Worked example: density and volume per atom of crystals of space group P4/mmm that contain silver

Let us work through a set of 9 crystals of space group P4/mmm that contain silver. Their density and volume per atom were calculated with VASP at the SCAN level and are listed below. One column is different: the mean atomic mass is simply taken from the formula of each crystal.

```
crystal    density (g/cm³)  mean atomic mass (u)  volume per atom (Å³)
Li3Ag2                4.93                    47                 15.93
SrAgO2                6.40                    57                 14.76
ZnAgH2                6.42                    44                 11.33
Hf2InAgO6             8.64                    68                 12.99
AgAu2N               11.11                   129                 19.27
AgPb                 11.18                   158                 23.41
TaAg3                12.08                   126                 17.34
AgAu                 14.95                   152                 16.93
Ag2Au3               15.61                   161                 17.16
```

As a rule, volume per atom and mean atomic mass move together in this table. A larger volume per atom tends to come with a higher mean atomic mass, though not in every case. A departure from this is found for Li3Ag2 and Hf2InAgO6. Although the volume per atom of Li3Ag2 is larger (15.93 Å³ versus 12.99 Å³), its mean atomic mass is lower (47 u versus 68 u). Reading down the volume per atom column, AgPb has the largest value at 23.41 Å³, and ZnAgH2 has the smallest at 11.33 Å³.